All entries are calculated values: the surface energy, mean nearest-neighbour distance, ionisation energy and electron affinity of 14 films that contain niobium, computed with PBE using GPAW 26.7.0.

```
crystal         crystal structure    film  surface energy (J/m²)  mean nearest-neighbour distance (Å)  ionisation energy (eV)  electron affinity (eV)
NbGaC2(10-10)              P6_3mc  14.9 Å                    1.6                                1.999                     3.5                   3.415
NbSiC2(11-20)                 R3m   6.4 Å                    1.7                                1.898                     4.1                   4.041
ZrNbSiB(11-20)                R3m   3.4 Å                    2.1                                2.245                     4.1                   4.068
LiNbS2(11-20)            P6_3/mmc   8.4 Å                    1.5                                2.449                     4.1                   4.017
NaNbS2(10-10)            P6_3/mmc   5.9 Å                    1.1                                2.534                     4.2                   4.027
TaNbSe3(010)               P2_1/m   5.2 Å                    0.7                                2.534                     4.7                   4.285
TaNbAsP(010)                 Imm2   3.4 Å                    1.8                                2.458                     4.8                   4.745
NbCuO3(100)                  C2/m   7.6 Å                    0.3                                1.851                     5.7                   4.281
Nb2O5(100)                   C2/m  12.9 Å                    0.6                                1.850                     5.9                   4.250
LiNbS3(11-20)                 R3c   6.3 Å                    0.2                                2.328                     6.1                   4.976
NbSi2BiO8(100)              I-4m2   3.4 Å                    0.6                                1.726                     6.5                   5.334
YNbO4(100)                   P2_1  10.4 Å                    0.8                                1.989                     6.8                   3.847
NbNO(001)                  P2_1/c  10.3 Å                    1.3                                1.939                     6.8                   5.165
NbAlO4(010)                  Cmmm   9.9 Å                    0.4                                1.919                     7.1                   5.603
```

Ionisation energy and electron affinity are positively correlated in this set: crystals whose ionisation energy is higher mostly have a larger electron affinity. One exception concerns YNbO4(100) and TaNbSe3(010). The ionisation energy is higher for YNbO4(100) (6.8 eV) than for TaNbSe3(010) (4.7 eV), whereas the electron affinity is smaller for YNbO4(100) (3.847 eV) than for TaNbSe3(010) (4.285 eV). The 6 crystals that contain oxygen have a mean ionisation energy of 6.5 eV, compared with 4.5 eV for the others.